With LDA in CP2K 2026.2, the band gap, maximum atomic spin moment and mean nearest-neighbour distance were calculated for 7 single layers. The results are listed in the table.

| crystal | band gap (eV) | max. spin moment of an atom (μB) | mean nearest-neighbour distance (Å) |
|---|---|---|---|
| Cr3Te4 | 0.0 | 4.014 | 2.69 |
| GaFeBr2O2 | 0.5 | 3.798 | 2.10 |
| CrSiTe3 | 0.4 | 3.434 | 2.50 |
| Cr2Br3Cl3 | 1.5 | 3.117 | 2.36 |
| CrTe2 | 0.0 | 2.949 | 2.65 |
| CrSe2 | 0.0 | 2.603 | 2.44 |
| VSbSe4 | 0.0 | 0.000 | 2.50 |

The mean nearest-neighbour distance ranges from 2.10 Å for GaFeBr2O2 to 2.69 Å for Cr3Te4. A tendency is seen between mean nearest-neighbour distance and band gap. Where the mean nearest-neighbour distance is larger, the band gap is mostly smaller. One exception is CrSiTe3 compared with CrSe2: CrSiTe3 has the larger mean nearest-neighbour distance of the two (2.50 Å against 2.44 Å), yet its band gap is larger (0.4 eV against 0.0 eV).